Computed band gaps for crystals that contain arsenic

The following 10 crystals that contain arsenic are shown with band gaps. The calculations used BLYP and were run in VASP. The structures were not relaxed with the method used here. They were relaxed with PBEsol first. The mean atomic mass comes from the chemical formula, not from the calculations.

```
crystal,structure,band gap (eV),mean atomic mass (u)
CsAs4F13,I-4,5.4,37.75
BiAsO4,I4_1/a,2.9,57.98
Al5Ga2As7,C2,1.5,57.06
Ba8As4H2O,I4/mmm,0.7,94.42
AlInSbAs,Pmm2,0.2,84.62
MnZnAs,P4/nmm,0.0,65.08
AlInBiAs,Pmm2,0.0,106.43
SrPdAs,P6_3/mmc,0.0,89.65
Al2In2BiSbAs2,Pmm2,0.0,95.52
ZnSnSbAs,R3m,0.0,95.19
```

In general, the larger the band gap, the lower the mean atomic mass. One exception is Ba8As4H2O against MnZnAs. Ba8As4H2O has the larger band gap (0.7 eV against 0.0 eV), but its mean atomic mass is higher: 94.42 u against 65.08 u.